We calculated the volume per atom and band gap of 8 crystals of space group Pm that contain sulfur with PBE+D3(BJ) in the unnamed code. The results are collected in the table below.

| crystal | volume per atom (Å³) | band gap (eV) |
|---|---|---|
| Al8Se5S3 | 23.5 | 1.2 |
| Ga8Se5S3 | 23.5 | 1.1 |
| Sn2SeS3 | 23.4 | 0.7 |
| In8Se5S3 | 28.4 | 0.5 |
| ZrHf2WSe3S5 | 21.3 | 0.0 |
| NbSnSe2S2 | 23.0 | 0.0 |
| NbInSe2S2 | 22.9 | 0.0 |
| NbWTe2S2 | 21.2 | 0.0 |

The table shows a tendency for the volume per atom to increase with the band gap. Some crystals do not fit this tendency. Compare Al8Se5S3 and In8Se5S3. Al8Se5S3 has the larger band gap, 1.2 eV against 0.5 eV. Its volume per atom, however, is smaller: 23.5 Å³ against 28.4 Å³. The series Al8Se5S3 1.2 eV, Ga8Se5S3 1.1 eV, In8Se5S3 0.5 eV differs in one element only, which moves down a group of the periodic table. Along the series the band gap decreases at every step.